Films with (110) faces that contain antimony: surface energy, electron affinity, minimum direct gap and ionisation energy

Each row is one of 9 films with (110) faces that contain antimony. The columns give surface energy, electron affinity, minimum direct gap and ionisation energy. Every value was calculated with r2SCAN, using GPAW.

```
crystal,crystal structure,film,surface energy (J/m²),electron affinity (eV),minimum direct gap (eV),ionisation energy (eV)
NaSbO2(110),C2/c,9.2 Å,0.350,1.975,2.2,4.20
AlSb(110),zinc blende,11.0 Å,0.665,4.255,1.5,5.10
ZnSnSb2(110),I-42d,4.4 Å,0.459,4.312,1.0,4.99
GaSb(110),zinc blende,13.0 Å,0.570,4.038,1.0,4.72
InSb(110),zinc blende,13.8 Å,0.449,3.953,0.8,4.75
ScNiSb(110),half-Heusler,4.3 Å,1.423,3.416,0.5,3.92
Na3Sb(110),Fm-3m,8.0 Å,0.463,3.251,0.5,3.63
TiCoSb(110),half-Heusler,8.3 Å,1.917,4.088,0.4,4.42
ZrCoSb(110),half-Heusler,4.3 Å,1.756,3.627,0.4,3.89
```

The minimum direct gap and the surface energy tend to move in opposite directions. Crystals with a larger minimum direct gap mostly have a lower surface energy. Not every pair fits. For AlSb(110), the minimum direct gap is 1.5 eV, larger than the 0.8 eV of InSb(110). Its surface energy of 0.665 J/m² is higher than the 0.449 J/m² of InSb(110).